Below you will find 8 crystals of space group Amm2 that contain germanium. Their density and lattice parameter c were calculated with r2SCAN+SOC, and the unnamed code was the program used. Only the mean atomic mass is not calculated here. It is simply derived from the formula of each crystal.

```
crystal      mean atomic mass (u)  density (g/cm³)  c (Å)
CrWSi2Ge2                   72.88              8.9  7.874
WMoSi2Ge2                   80.20              9.4  7.991
Ti2Pd3MoGe3                 80.98              8.7  6.553
W2Si3Ge                     87.43             10.5  7.893
Ti2TaPd3Ge3                 90.43              9.6  6.587
Ti2Pd3WGe3                  90.75              9.8  6.554
TaWSi2Ge2                   94.37             10.6  8.122
W2SiGe3                    102.28             11.6  8.085
```

Next, compare density and lattice parameter c. In this table, a higher density usually goes along with a larger lattice parameter c. Not every pair follows it. Compare Ti2Pd3WGe3 and CrWSi2Ge2: the density of Ti2Pd3WGe3 is 9.8 g/cm³, that of CrWSi2Ge2 is 8.9 g/cm³, but for the lattice parameter c we find 6.554 Å for Ti2Pd3WGe3 and 7.874 Å for CrWSi2Ge2, so the lattice parameter c of Ti2Pd3WGe3 is smaller. Among these crystals, TaWSi2Ge2 has the largest lattice parameter c (8.122 Å). The smallest value, 6.553 Å, is found for Ti2Pd3MoGe3.